Table of formation energy and band gap for crystals that contain sulfur

For 8 crystals that contain sulfur, the formation energy and band gap were calculated with rev-vdW-DF2, using Quantum ESPRESSO, and are listed below. The mean atomic mass follows from the chemical formula and is not a result of the calculations.

| crystal | structure | mean atomic mass (u) | formation energy (eV/atom) | band gap (eV) |
|---|---|---|---|---|
| CuSnS2 | P4mm | 61.6 | -0.28 | 0.00 |
| NbPtS4 | P2/m | 69.4 | -0.69 | 0.00 |
| Mo5Se6S4 | P-3m1 | 72.1 | -0.58 | 0.00 |
| ZrSn2Se3S3 | Cm | 73.5 | -0.75 | 0.22 |
| Sn8SeS7 | Fmm2 | 78.3 | -0.57 | 0.40 |
| Mo4Te2Se3S3 | Pm | 81.0 | -0.68 | 0.65 |
| HfMoTe2S2 | P3m1 | 99.0 | -0.78 | 0.00 |
| Hg4Se3S | Cc | 133.9 | -0.15 | 0.82 |

As a tendency, the crystals with the larger band gaps also have the higher mean atomic masses. Compared with HfMoTe2S2, ZrSn2Se3S3 has a larger band gap (0.22 eV against 0.00 eV) but a mean atomic mass that is lower (73.5 u against 99.0 u). This pair runs against the tendency.